The table below gives minimum direct gap and volume per atom for 15 crystals that contain strontium. All values were obtained from PBEsol calculations carried out in GPAW.

```
crystal,structure,minimum direct gap (eV),volume per atom (Å³)
BaSrTi2O6,Imm2,2.0,12.3
SrSc2TiO6,P4/mmm,0.3,12.4
SrMg2Sb2,P-3m1,1.6,29.5
Sr2ZrHfO6,Fm-3m,3.5,14.0
SrTi2GeO6,P4mm,2.4,12.8
SrCaTi2O6,Imm2,2.3,11.5
SrZrHfPbO6,F-43m,3.1,14.0
Sr2TaInO6,Fm-3m,4.3,13.6
Sr3PbF8,C2/m,5.3,16.2
BaSrZrTiO6,F-43m,2.4,13.2
SrGa2S4,Cccm,2.7,23.2
BaSrF4,P4/nmm,6.7,17.7
SrCdF4,P4/mmm,4.2,14.4
SrZn2As2,P-3m1,0.3,21.9
SrLiN,P4_2/mmc,0.9,17.9
```

For these crystals, knowing the volume per atom says little about the minimum direct gap. A mean volume per atom of 13.0 Å³ is found for the 8 crystals that contain oxygen, compared with 20.1 Å³ for the rest.